The table below gives the minimum direct gap and effective hole mass of 12 crystals of space group P3m1, all calculated with PBE in CP2K. These calculations start from structures relaxed earlier with r2SCAN.

```
crystal     minimum direct gap (eV)  hole mass (mₑ)
GaB2PN2                        0.85             0.4
Ge2SnTe2Se                     0.56             0.2
YGaBN3                         1.73             0.6
ZrHfTiO6                       2.06             0.7
Si2GeSnO8                      3.00             2.1
GaInBN3                        1.00             0.4
Al2AsP                         1.90             0.4
CdPbSeS                        0.77             0.5
HfSi5C6                        1.30             0.8
Sc2InBN4                       1.06             0.6
Si2GePbO8                      1.34             2.4
ZrSi2GeO8                      4.08             1.8
```

ZrSi2GeO8 has the largest minimum direct gap in the table, at 4.08 eV, and Ge2SnTe2Se the smallest, at 0.56 eV. On the whole, crystals with a larger effective hole mass also have a larger minimum direct gap, though not without exceptions. Take Sc2InBN4 and Al2AsP, which do not fit: the effective hole mass of Sc2InBN4 is larger (0.6 mₑ, against 0.4 mₑ for Al2AsP), whilst its minimum direct gap is smaller (1.06 eV, against 1.90 eV). Split the table into the 4 crystals that contain oxygen and the rest, and the mean minimum direct gap is 2.62 eV in the first group and 1.15 eV in the second.